Fermi velocity and degree of spin polarisation near the Fermi level in crystals that contain gallium, calculated values

The table lists the Fermi velocity and degree of spin polarisation near the Fermi level of 10 crystals that contain gallium, calculated with PBE in FLEUR MaX-R8.1. Relaxation of the crystal structures was done first, with PBEsol. Unlike the other columns, the mean atomic mass follows directly from the formula.

```
crystal    structure  mean Fermi velocity (×10⁵ m/s)  degree of spin polarisation (%)  mean atomic mass (u)
MnGaFeCo       F-43m                           1.154                             89.5                  59.9
Mn3Ga     Cu3Au type                           2.074                             47.1                  58.6
GaNi2Ru      Heusler                           1.563                             44.2                  72.0
GaCo            R-3m                           3.827                             43.2                  64.3
MnGa2Ru       P4/mmm                           3.854                             35.4                  73.9
MnGa2Cu       P4/mmm                           5.117                             19.0                  64.5
MnGaPt2      Heusler                           6.145                             18.0                 128.7
MnGa2Co       P4/mmm                           4.340                             15.9                  63.3
MnGa2Ir       P4/mmm                           5.652                             11.2                  96.7
Ti3Ga          Fm-3m                           2.150                              4.0                  53.3
```

The degree of spin polarisation near the Fermi level ranges from 4.0 % for Ti3Ga to 89.5 % for MnGaFeCo. As a rule, the degree of spin polarisation near the Fermi level is lower where the Fermi velocity is higher, with some exceptions. MnGa2Cu runs against this: its Fermi velocity is higher than that of Ti3Ga (5.117 ×10⁵ m/s against 2.150 ×10⁵ m/s), yet its degree of spin polarisation near the Fermi level is higher (19.0 % against 4.0 %). A mean degree of spin polarisation near the Fermi level of 49.5 % holds for the 3 crystals that contain cobalt, and one of 25.6 % for the others.